**Maximum atomic spin moment, distance to the site's neighbours and change in volume per atom of point defects in crystals that contain boron**

The maximum atomic spin moment, distance to the site's neighbours and change in volume per atom of 13 point defects in crystals that contain boron were calculated with PBEsol in Quantum ESPRESSO and are listed below.

| crystal | crystal structure | defect | max. spin moment of an atom (μB) | mean distance to neighbours (Å) | change in volume (%) |
|---|---|---|---|---|---|
| CrFeB4 | P-6m2 | Mn-doped, cell of 24 atoms | 0.064 | 2.08 | 0.21 |
| Ba2MgB2O6 | R-3m | 25% Si | 0.065 | 1.62 | 2.35 |
| BN | wurtzite | Hg-doped, cell of 36 atoms | 0.121 | 2.00 | 7.98 |
| LaB2ClO4 | P-1 | Ge-doped, cell of 32 atoms | 0.130 | 1.82 | 3.26 |
| AlBO3 | R-3c | Pb-doped, cell of 40 atoms | 0.182 | 2.25 | 6.74 |
| KBe2BO3F2 | R32 | As-doped, cell of 36 atoms | 0.182 | 1.98 | 9.19 |
| Mn2AlB2 | Cmmm | Co-doped, cell of 25 atoms | 0.729 | 2.13 | 0.12 |
| FeCoB2 | Pmn2_1 | 12.5% Al | 1.014 | 2.22 | 0.60 |
| Fe2Ni2B3 | C2/c | 16.7% P | 1.336 | 2.26 | 4.80 |
| Fe2B | I4/mcm | 25% Mn | 1.755 | 2.46 | -0.27 |
| CrBO3 | R-3c | N-doped, cell of 40 atoms | 2.312 | 1.46 | -0.32 |
| MnB2 | P6/mmm | Cl-doped, cell of 24 atoms | 2.344 | 2.31 | 10.96 |
| FeBO3 | R-3c | 12.5% Si | 3.781 | 1.69 | 1.01 |

No clear link between maximum atomic spin moment and distance to the site's neighbours is visible here. The maximum atomic spin moment of N-doped CrBO3, 2.312 μB, is close to that of Cl-doped MnB2, 2.344 μB. Their distances to the site's neighbours, 1.46 Å and 2.31 Å, are not. Maximum atomic spin moment: maximum 3.781 μB (FeBO3 with 12.5% Si), minimum 0.064 μB (Mn-doped CrFeB4).